**Calculated Fermi velocity and density of states near the Fermi level for crystals that contain hafnium**

WC calculations in Quantum ESPRESSO supplied the Fermi velocity and density of states near the Fermi level of the 10 crystals that contain hafnium in the following table. The crystal structures had been relaxed beforehand with PBE. The mean atomic mass is not a calculated result. It follows directly from the chemical formula.

```
crystal   structure  mean atomic mass (u)  mean Fermi velocity (×10⁵ m/s)  DOS within 0.2 eV of the Fermi level (states/eV per atom)
ZrHfCN          R3m                    74                            8.36                                                       0.24
HfTiCN       P4/mmm                    63                            6.75                                                       0.29
HfTiCN          R3m                    63                            6.44                                                       0.31
BaHfBiSb        R3m                   162                            5.62                                                       0.24
BaHfBiAs        R3m                   150                            5.49                                                       0.29
HfPdBi         I4mm                   165                            5.34                                                       0.48
HfVCN           R3m                    64                            3.93                                                       0.46
Zr2HfGa     Heusler                   108                            2.62                                                       1.29
Zr2HfIn     Heusler                   119                            2.31                                                       1.44
HfMoC          P3m1                    95                            2.12                                                       0.66
```

Sorting the table by Fermi velocity shows the density of states near the Fermi level decreasing for the most part. An exception is HfTiCN (P4/mmm): its Fermi velocity is higher than that of BaHfBiSb (6.75 ×10⁵ m/s against 5.62 ×10⁵ m/s), yet its density of states near the Fermi level is higher (0.29 states/eV per atom against 0.24 states/eV per atom). The 3 crystals that contain zirconium have a mean density of states near the Fermi level of 0.99 states/eV per atom, the remainder one of 0.39 states/eV per atom.